The table below lists band gap, ionisation energy, electron affinity and surface energy for 10 films that contain phosphorus, all calculated with r2SCAN in GPAW.

| crystal | crystal structure | film | band gap (eV) | ionisation energy (eV) | electron affinity (eV) | surface energy (J/m²) |
|---|---|---|---|---|---|---|
| Al3AsPN(11-20) | P3m1 | 7.3 Å | 1.74 | 5.5 | 3.8 | 0.41 |
| AlTlAsP(11-20) | P3m1 | 8.2 Å | 1.24 | 5.4 | 4.1 | 0.45 |
| Mg3P2(111) | Pn-3m | 6.9 Å | 1.84 | 4.2 | 2.4 | 0.49 |
| AlInAsP(11-20) | P3m1 | 8.2 Å | 2.02 | 5.7 | 3.7 | 0.68 |
| AlInSbP(11-20) | R3m | 6.5 Å | 0.67 | 5.3 | 4.6 | 0.69 |
| Al2InP3(100) | Imm2 | 4.0 Å | 2.53 | 6.1 | 3.6 | 0.73 |
| CdP2(010) | Pna2_1 | 5.5 Å | 1.10 | 4.5 | 3.4 | 0.75 |
| Al4InSb4P(100) | I-4 | 9.6 Å | 0.66 | 5.1 | 4.4 | 1.01 |
| Al2InPN2(11-20) | P3m1 | 5.2 Å | 0.81 | 5.2 | 4.4 | 1.10 |
| OsP2(010) | Pnnm | 17.7 Å | 0.78 | 5.6 | 4.9 | 1.99 |

Band gap and electron affinity tend to move in opposite directions here: where the band gap is larger, the electron affinity is mostly smaller. Al3AsPN(11-20) and CdP2(010) don't fit this. The band gap of Al3AsPN(11-20) is larger (1.74 eV vs. 1.10 eV), but its electron affinity of 3.8 eV is larger than the 3.4 eV of CdP2(010). The band gap runs from 0.66 eV for Al4InSb4P(100) up to 2.53 eV for Al2InP3(100).